The table below lists the Young's modulus, transverse speed of sound, mean nearest-neighbour distance and elastic constant C33 of 8 crystals of three elements, all calculated with SevenNet-l3i5+D3(BJ) in SevenNet 0.13.0.

```
crystal  structure  Young's modulus (GPa)  transverse speed of sound (km/s)  mean nearest-neighbour distance (Å)  C33 (GPa)
Ga2InN3     P6_3mc                  186.2                               3.4                                1.980     301.79
ScBiO4         I-4                   15.2                               1.4                                1.991      17.16
ScTaO4       I-4m2                  135.1                               2.9                                2.001     195.79
ZnHgSe2     P6_3mc                   39.8                               1.5                                2.519      99.20
Na5Cl4F     I4/mmm                   32.1                               2.4                                2.561      70.64
Ca4PdS6       R-3c                   64.3                               2.7                                2.570      99.27
GaAgTe2      I-42d                   24.4                               1.2                                2.669      51.08
NaBiSe2       R-3m                   49.3                               1.8                                2.953      50.35
```

- Looking down the elastic constant C33 column, the largest value belongs to Ga2InN3 (301.79 GPa) and the smallest to ScBiO4 (17.16 GPa).
- Crystals with a higher elastic constant C33 mostly have a higher Young's modulus as well.
- Not every pair follows this. Although Na5Cl4F has a higher elastic constant C33 than NaBiSe2 (70.64 GPa against 50.35 GPa), its Young's modulus is lower (32.1 GPa against 49.3 GPa).